## Crystals of space group P1 compared by longitudinal speed of sound, Debye temperature, density and Poisson's ratio

Here you will find 16 crystals of space group P1, each with its longitudinal speed of sound, Debye temperature, density and Poisson's ratio as calculated in UPET at the PET-OMat-S level.

| crystal | longitudinal speed of sound (km/s) | elastic Debye temperature (K) | density (g/cm³) | Poisson's ratio |
|---|---|---|---|---|
| Si6PbC | 5.9 | 412.08 | 4.212 | 0.271 |
| Zn4TeSe2S | 4.2 | 260.80 | 4.977 | 0.292 |
| MgZn3Ge2Sn2N8 | 6.4 | 507.87 | 5.739 | 0.270 |
| CrW4MoN6 | 6.3 | 490.53 | 13.331 | 0.329 |
| AlGaIn2Se3S3 | 4.3 | 239.14 | 4.893 | 0.358 |
| SiGe2Pb | 3.8 | 234.88 | 5.825 | 0.269 |
| YGa9In2N12 | 6.5 | 511.64 | 5.954 | 0.273 |
| AlGa5Sb2As4 | 4.5 | 297.51 | 4.941 | 0.235 |
| ZnAg2HgAs2S6 | 3.2 | 206.31 | 5.007 | 0.289 |
| Y2Al3GaN6 | 7.6 | 582.47 | 4.445 | 0.296 |
| ZnGa2CdCu2S6 | 5.0 | 320.01 | 4.329 | 0.308 |
| MgAg2HgAs2S6 | 3.1 | 201.16 | 4.679 | 0.282 |
| Mg7Zn2CdSe4S6 | 5.0 | 288.09 | 3.165 | 0.331 |
| Cd2GeSnAs4 | 3.7 | 207.78 | 5.254 | 0.318 |
| Cd4TeSe2S | 3.5 | 179.78 | 5.233 | 0.347 |
| Li6Sb2Se5S | 3.5 | 248.51 | 3.672 | 0.195 |

The longitudinal speed of sound mostly rises along with the Debye temperature. It does not hold for Li6Sb2Se5S and SiGe2Pb. Here the crystal with the higher Debye temperature, Li6Sb2Se5S (248.51 K against 234.88 K), is also the one whose longitudinal speed of sound is lower (3.5 km/s against 3.8 km/s). For the 4 crystals that contain nitrogen, the mean longitudinal speed of sound is 6.7 km/s, while the other crystals average 4.1 km/s.